# Films that contain tellurium: electron affinity, band gap and mean nearest-neighbour distance

Logged here are 9 films that contain tellurium with their electron affinity, band gap and mean nearest-neighbour distance, computed at the PBE level using GPAW.

```
crystal,crystal structure,film,electron affinity (eV),band gap (eV),mean nearest-neighbour distance (Å)
LiGaTe2(11-20),–,"11 Å, Te at the surface",4.53,0.7,2.60
YTeF(100),P4/nmm,8.1 Å,3.58,1.4,2.55
Cd2SnTe3(100),I4/mmm,4.4 Å,4.05,1.0,2.86
Ge2SnTeSe2(11-20),P3m1,4.1 Å,3.88,1.0,2.67
SrMgTeSe(11-20),R3m,8.7 Å,2.75,1.8,2.75
Zn2TeSe(11-20),–,"8 Å, Te at the surface",3.42,2.2,2.49
Al2TeC(11-20),R3m,7.3 Å,3.86,0.8,2.10
HgTe(110),zinc blende,11.7 Å,4.53,0.4,2.83
TeO3(100),Pnma,7.9 Å,8.22,0.7,1.89
```

The largest electron affinity in the table belongs to TeO3(100) (8.22 eV), and the smallest to SrMgTeSe(11-20) (2.75 eV). On the whole, crystals with a larger band gap have a smaller electron affinity. The tendency is not without exceptions. Compare Cd2SnTe3(100) and Al2TeC(11-20). Although Cd2SnTe3(100) has the larger band gap (1.0 eV, with 0.8 eV for Al2TeC(11-20)), its electron affinity is larger, at 4.05 eV against 3.86 eV. Mean electron affinity: 3.35 eV for the 3 crystals that contain selenium, 4.79 eV for all the others.